## Results for crystals that contain germanium (elastic constant C33, Poisson's ratio and volume per atom)

What follows are calculated elastic constant C33, Poisson's ratio and volume per atom for 11 crystals that contain germanium. I did the calculations in GPAW at the r2SCAN level.

```json
[
  {"crystal": "GeS2", "structure": "I-42d", "C33 (GPa)": 45.00, "Poisson's ratio": 0.228, "volume per atom (Å³)": 24.2},
  {"crystal": "BaGaGeH", "structure": "P3m1", "C33 (GPa)": 68.75, "Poisson's ratio": 0.187, "volume per atom (Å³)": 21.5},
  {"crystal": "SrGaGeH", "structure": "P3m1", "C33 (GPa)": 71.57, "Poisson's ratio": 0.182, "volume per atom (Å³)": 19.3},
  {"crystal": "CdGeAs2", "structure": "I-42d", "C33 (GPa)": 81.95, "Poisson's ratio": 0.282, "volume per atom (Å³)": 25.2},
  {"crystal": "MgGeP2", "structure": "I-42d", "C33 (GPa)": 86.83, "Poisson's ratio": 0.291, "volume per atom (Å³)": 22.1},
  {"crystal": "SiGe3", "structure": "P-4m2", "C33 (GPa)": 137.47, "Poisson's ratio": 0.201, "volume per atom (Å³)": 22.1},
  {"crystal": "GeSnTe2", "structure": "P4/mmm", "C33 (GPa)": 141.12, "Poisson's ratio": 0.211, "volume per atom (Å³)": 29.4},
  {"crystal": "GeSnSe2", "structure": "P4/mmm", "C33 (GPa)": 151.73, "Poisson's ratio": 0.229, "volume per atom (Å³)": 24.7},
  {"crystal": "SiGe", "structure": "P-3m1", "C33 (GPa)": 194.83, "Poisson's ratio": 0.204, "volume per atom (Å³)": 21.4},
  {"crystal": "Si5Ge", "structure": "P3m1", "C33 (GPa)": 198.25, "Poisson's ratio": 0.210, "volume per atom (Å³)": 20.6},
  {"crystal": "NbGe2", "structure": "P6_222", "C33 (GPa)": 407.32, "Poisson's ratio": 0.200, "volume per atom (Å³)": 16.1}
]
```

The spread in Poisson's ratio is set by MgGeP2, at 0.291, and SrGaGeH, at 0.182. I see a general trend: a larger volume per atom usually comes with a higher Poisson's ratio. One case that goes against this is GeSnTe2 and MgGeP2: GeSnTe2 has the larger volume per atom of the two (29.4 Å³ against 22.1 Å³), yet its Poisson's ratio of 0.211 is lower than the 0.291 of MgGeP2.